Results for crystals of space group P3m1 that contain arsenic: mean nearest-neighbour distance and density

Every value in the table below is a calculated one: VASP was used with PBE to obtain the mean nearest-neighbour distance and density of 15 crystals of space group P3m1 that contain arsenic.

| crystal | mean nearest-neighbour distance (Å) | density (g/cm³) |
|---|---|---|
| AlGa4InAs6 | 2.51 | 4.9 |
| Al2SbAs | 2.54 | 3.9 |
| Ga3Sb2As | 2.59 | 5.2 |
| Al3BAs4 | 2.33 | 3.8 |
| EuCd2SbAs | 2.90 | 6.8 |
| GaIn2AsN2 | 2.20 | 6.1 |
| GaAl3As4 | 2.48 | 4.0 |
| Ga4In4As5P3 | 2.51 | 4.9 |
| Al5InAs3N3 | 2.11 | 4.2 |
| In2SbAs | 2.73 | 5.4 |
| HfTa3As2C2 | 2.40 | 12.5 |
| In3B3AsP5 | 2.19 | 4.5 |
| Al6As5P | 2.45 | 3.4 |
| Ga2SbAs | 2.55 | 5.2 |
| GaIn3AsN3 | 2.22 | 6.2 |

The density ranges from 3.4 g/cm³ for Al6As5P up to 12.5 g/cm³ for HfTa3As2C2. There is no obvious tendency connecting mean nearest-neighbour distance and density in this table, so one cannot be used to guess the other. In the series Al2SbAs 3.9 g/cm³, Ga2SbAs 5.2 g/cm³, In2SbAs 5.4 g/cm³, only one element changes, moving down its group of the periodic table, and the density increases each time.

Not every crystal in this list is necessarily one that can be made. Calculations of this kind cannot settle that question, and some of the crystals exist only on paper.